Listed here are band gap, lattice parameter a and density for 9 crystals of space group P3_121. The values were obtained from calculations with PBE in Quantum ESPRESSO. The mean atomic mass is not a calculated result. It follows directly from the chemical formula.

```json
[
  {"crystal": "BeF2", "mean atomic mass (u)": 16, "band gap (eV)": 8.224, "a (Å)": 4.8642, "density (g/cm³)": 2.148},
  {"crystal": "VO2", "mean atomic mass (u)": 28, "band gap (eV)": 0.000, "a (Å)": 5.6106, "density (g/cm³)": 2.454},
  {"crystal": "AlPO4", "mean atomic mass (u)": 20, "band gap (eV)": 5.603, "a (Å)": 5.0538, "density (g/cm³)": 2.460},
  {"crystal": "SiO2", "mean atomic mass (u)": 20, "band gap (eV)": 5.707, "a (Å)": 5.0205, "density (g/cm³)": 2.489},
  {"crystal": "ZrO2", "mean atomic mass (u)": 41, "band gap (eV)": 4.651, "a (Å)": 6.2329, "density (g/cm³)": 2.665},
  {"crystal": "CO2", "mean atomic mass (u)": 15, "band gap (eV)": 6.125, "a (Å)": 4.0739, "density (g/cm³)": 3.299},
  {"crystal": "GeO2", "mean atomic mass (u)": 35, "band gap (eV)": 3.244, "a (Å)": 5.0904, "density (g/cm³)": 4.027},
  {"crystal": "BSbO4", "mean atomic mass (u)": 33, "band gap (eV)": 2.318, "a (Å)": 4.7512, "density (g/cm³)": 4.500},
  {"crystal": "SnO2", "mean atomic mass (u)": 50, "band gap (eV)": 1.873, "a (Å)": 5.4606, "density (g/cm³)": 4.558}
]
```

The band gap is largest for BeF2 and smallest for VO2, with values of 8.224 eV and 0.000 eV respectively. Where the mean atomic mass is higher, the band gap is usually smaller. Not all crystals follow this pattern. For ZrO2, the mean atomic mass is 41 u and thus higher than the 28 u of VO2, while the band gap of ZrO2 (4.651 eV) is larger than that of VO2 (0.000 eV). Band gaps calculated with PBE are usually smaller than measured ones.